For 9 point defects in crystals that contain silicon, gap between filled and empty levels and maximum atomic spin moment were computed using HSE06 in Quantum ESPRESSO, and the results are collected below. Before these calculations, all structures had been relaxed using r2SCAN.

```
crystal   crystal structure                                     defect  gap between filled and empty levels (eV)  max. spin moment of an atom (μB)
Si                  diamond               Si vacancy, cell of 53 atoms                                       0.2                             0.157
KLaSiS4              P2_1/m                                   12.5% Cl                                       1.2                             0.154
BeSiN2               Pna2_1  N vacancy (site 2 of 2), cell of 31 atoms                                       1.3                             0.084
Sr2SiCN4               C2/m                  B-doped, cell of 32 atoms                                       1.5                             0.241
Si3N4                 I-43d               Si vacancy, cell of 27 atoms                                       1.6                             0.511
SiS2                  I-42d                 Li-doped, cell of 24 atoms                                       1.7                             0.266
TiSiO4                F-43m                  V-doped, cell of 24 atoms                                       2.0                             0.690
MgSiP2O8               Amm2  P vacancy (site 2 of 2), cell of 23 atoms                                       2.3                             0.540
TiSi3O8                P2/m                                    12.5% N                                       2.7                             0.622
```

A larger maximum atomic spin moment tends to come with a larger gap between filled and empty levels in this set. Not every pair fits. The Si vacancy in Si has 0.157 μB for the maximum atomic spin moment and the N vacancy in BeSiN2 has 0.084 μB, but the gap between filled and empty levels of the Si vacancy in Si (0.2 eV) is smaller than that of the N vacancy in BeSiN2 (1.3 eV). The maximum atomic spin moment ranges from 0.084 μB for the N vacancy in BeSiN2 to 0.690 μB for V-doped TiSiO4.